**Crystals of space group R3m: mean nearest-neighbour distance, formation energy and density of states near the Fermi level**

We calculated the mean nearest-neighbour distance, formation energy and density of states near the Fermi level for 14 crystals of space group R3m using PBEsol in VASP 6.6.1, and the results are gathered in the table. Keep in mind that the mean atomic mass is simply worked out from the formula and is not an output of the calculations.

| crystal | mean nearest-neighbour distance (Å) | formation energy (eV/atom) | mean atomic mass (u) | DOS within 0.2 eV of the Fermi level (states/eV per atom) |
|---|---|---|---|---|
| B5P2N3 | 1.65 | -0.523 | 15.8 | 0.06 |
| Ga2B2Sb3P | 2.26 | 0.150 | 69.7 | 0.10 |
| AlGa3AsN3 | 2.01 | -0.445 | 44.1 | 0.14 |
| AuBiSeO | 2.48 | -0.277 | 125.2 | 0.18 |
| SrAg4BiP | 2.76 | -0.230 | 108.4 | 0.19 |
| Li2Cd2SbN | 2.35 | -0.053 | 62.4 | 0.20 |
| ScGa3B3 | 1.94 | 0.273 | 40.9 | 0.36 |
| Sn6BiAs | 2.89 | 0.003 | 124.5 | 0.43 |
| SrZrPI | 2.80 | -1.153 | 84.2 | 0.45 |
| TlAuP2 | 2.44 | 0.284 | 115.8 | 0.61 |
| ZnOsAs2 | 2.37 | 0.385 | 101.4 | 0.78 |
| TaVSiC | 2.21 | -0.456 | 68.0 | 0.89 |
| Ni2AsI | 2.30 | 0.067 | 79.8 | 0.93 |
| FeCo3Ni | 2.45 | 0.029 | 58.3 | 1.19 |

Crystals with a higher mean atomic mass tend to have a larger mean nearest-neighbour distance as well, though the trend has exceptions. Ni2AsI runs against this trend. Its mean atomic mass is higher than that of FeCo3Ni (79.8 u against 58.3 u), yet its mean nearest-neighbour distance is smaller (2.30 Å against 2.45 Å).